# Band gap and ionisation energy of films that contain oxygen

The table lists band gap and ionisation energy for 15 films that contain oxygen, all calculated with LDA in SIESTA. The crystal structures were relaxed beforehand with another method, HSE06.

```
crystal            crystal structure    film  band gap (eV)  ionisation energy (eV)
Li3AlGa2O6(010)                   Cm  13.8 Å           1.58                     6.1
TaGaO4(001)                     P2/c   9.9 Å           2.76                     7.1
BaMoO4(001)                   I4_1/a   9.5 Å           4.00                     6.9
ZrGeO4(101)                   I4_1/a   8.8 Å           3.24                     6.2
CuScO2(11-20)                   R-3m   8.0 Å           2.27                     4.6
SrO2(100)                       Cmcm   7.7 Å           2.82                     3.9
ZnGeO3(001)                     Pnma  10.0 Å           1.43                     7.2
SrCa4O5(010)                    C2/m   5.1 Å           1.46                     2.9
CaAl2O4(010)                  P2_1/m   3.8 Å           4.00                     5.7
TaNO(110)                     P2_1/c   3.5 Å           1.68                     5.9
ScTaO4(110)                     P2/c  11.0 Å           3.33                     6.7
K2Ge2Pb2O7(10-10)                P-3  10.0 Å           2.31                     4.6
ScHfTaO6(100)                 P4_2nm   7.2 Å           3.28                     7.8
HfO2(101)                   P4_2/nmc   5.8 Å           4.00                     6.9
Ga2O3(010)                      Pbcn   7.5 Å           0.95                     6.8
```

- In this table the ionisation energy and the band gap show no clear relation.
- With an ionisation energy of 6.7 eV and 6.8 eV, ScTaO4(110) and Ga2O3(010) are close, but their band gap differs clearly, 3.33 eV against 0.95 eV.
- Taking the 3 crystals that contain gallium as one group, their mean band gap is 1.76 eV, against 2.82 eV for the rest.